The table below gives the elastic constant C13, basal-plane Drude plasma energy and elastic constant C12 of 15 crystals of space group P3m1 that contain copper, as calculated with PBEsol in the unnamed plane-wave code.

| crystal | C13 (GPa) | basal-plane Drude plasma energy (eV) | C12 (GPa) |
|---|---|---|---|
| In2Cu2Au | 54.54 | 7.33 | 99 |
| InCuAuSb | 65.73 | 7.09 | 83 |
| CuAgRu | 113.22 | 6.86 | 187 |
| Cu2AgRu | 109.19 | 6.77 | 182 |
| CuAuPd2Sn | 93.83 | 6.56 | 128 |
| CuAg2Ru | 100.56 | 6.36 | 161 |
| Al2CuRh | 93.00 | 6.28 | 94 |
| Al2CuPt | 100.04 | 6.07 | 109 |
| CuAgRhIr | 128.39 | 6.01 | 166 |
| AlCuIr | 119.34 | 5.90 | 133 |
| TiCuAg2 | 88.92 | 5.62 | 116 |
| Al3NiCuRu | 93.32 | 5.33 | 124 |
| TiCuAg | 95.72 | 5.29 | 99 |
| Al3CoCu | 63.35 | 5.11 | 84 |
| TiCu | 131.04 | 3.10 | 109 |

As a rule, the elastic constant C13 and the elastic constant C12 rise together in this table, although individual crystals may depart from this. The tendency does not hold for TiCu and CuAg2Ru. With an elastic constant C13 of 131.04 GPa, TiCu lies above CuAg2Ru at 100.56 GPa, yet the elastic constant C12 of TiCu is lower, with 109 GPa against 161 GPa. With respect to elastic constant C13, CuAg2Ru and Al2CuPt are almost alike, at 100.56 GPa and 100.04 GPa. With respect to elastic constant C12, they are not: 161 GPa against 109 GPa. Calculations of this kind do not show whether all of these crystals can be made, and some of them exist only on paper.